**Calculated effective electron mass and minimum direct gap of crystals that contain gallium**

The effective electron mass and minimum direct gap of 7 crystals that contain gallium are shown below. They were computed with VASP 6.6.1 at the AK13 level. The geometries come from an earlier relaxation with r2SCAN.

```
crystal           electron mass (mₑ)  minimum direct gap (eV)
Ga3B2P5 (R3m)                   0.31                    1.163
AlGa2As2P (Imm2)                0.25                    2.310
AlGa3InP5 (R3m)                 0.23                    2.043
AlGa3InN5 (R3m)                 0.22                    1.468
AlGa3InAs5 (R3m)                0.09                    0.958
AlGaIn2Sb4 (R3m)                0.05                    0.348
AlGa3InSb5 (R3m)                0.04                    0.377
```

Of the crystals in the table, AlGa2As2P has the largest minimum direct gap, at 2.310 eV. AlGaIn2Sb4 has the smallest, at 0.348 eV. The table shows a tendency. The larger the effective electron mass, the larger the minimum direct gap, in most cases.

Ga3B2P5 goes against this tendency when set beside AlGa3InP5. Its effective electron mass is larger (0.31 mₑ against 0.23 mₑ). Its minimum direct gap is smaller (1.163 eV against 2.043 eV). Going down the group gives the series AlGa3InN5 1.468 eV, AlGa3InP5 2.043 eV, AlGa3InAs5 0.958 eV, AlGa3InSb5 0.377 eV. The minimum direct gap goes up at some steps and down at others. The mean minimum direct gap is 1.839 eV for the 3 crystals that contain phosphorus. It is 0.788 eV for the rest.